## Computed longitudinal speed of sound, elastic constant C44 and volume per atom for crystals of space group P4/mmm

For 11 crystals of space group P4/mmm, we calculated the longitudinal speed of sound, elastic constant C44 and volume per atom with PBE, using GPAW 26.7.0. The results are collected in the table below.

```
crystal    longitudinal speed of sound (km/s)  C44 (GPa)  volume per atom (Å³)
ZrHfN2                                    6.7        119                  11.9
ZrTaC2                                    7.3        181                  12.0
Al2CoRu                                   6.9        125                  12.7
YScN2                                     8.3        140                  13.2
CuGePF                                    5.2         29                  15.3
TiTaW2                                    4.5         68                  16.6
TaNbSi2                                   5.5         30                  17.1
CuSnPF                                    4.6         21                  17.8
CaMgHf2P4                                 5.5         47                  19.4
CuPbPF                                    3.6         18                  19.6
SnPbTe2                                   3.2         15                  34.0
```

Of all entries, ZrTaC2 shows the highest elastic constant C44 and SnPbTe2 the lowest, at 181 GPa and 15 GPa respectively. As a rule, though not without exceptions, the crystals with the higher longitudinal speeds of sound also show the higher elastic constants C44. An example that departs from the trend is CuGePF. Its longitudinal speed of sound of 5.2 km/s lies above the 4.5 km/s of TiTaW2, yet its elastic constant C44 is lower: 29 GPa against 68 GPa. For CuGePF 29 GPa, CuSnPF 21 GPa, CuPbPF 18 GPa, which varies one element down a group of the periodic table, each step lowers the elastic constant C44. The 4 crystals that contain phosphorus have a mean elastic constant C44 of 29 GPa, the others one of 97 GPa.